Calculations with AM05 in SIESTA give the band gaps for the 7 crystals of space group Imm2 that contain scandium in the table below. Before these calculations, the structures were relaxed with a different method, PBEsol. Note the difference in origin: the mean atomic mass follows from the formula, while the other values were calculated.

| crystal | band gap (eV) | mean atomic mass (u) |
|---|---|---|
| YScInN3 | 1.080 | 48 |
| YScGaN3 | 0.835 | 41 |
| Sc2GeTeSeS2 | 0.255 | 62 |
| Sc2GeTe2Se2 | 0.235 | 82 |
| Sc2GeSeS3 | 0.232 | 48 |
| La3Sc | 0.000 | 115 |
| Sc2GeTe2SeS | 0.000 | 76 |

As a rule of thumb, a higher mean atomic mass goes with a smaller band gap in this table, with some exceptions. Sc2GeTeSeS2 and Sc2GeSeS3 go against the tendency. Although the mean atomic mass of Sc2GeTeSeS2 is higher (62 u versus 48 u), its band gap is larger than that of Sc2GeSeS3 (0.255 eV versus 0.232 eV).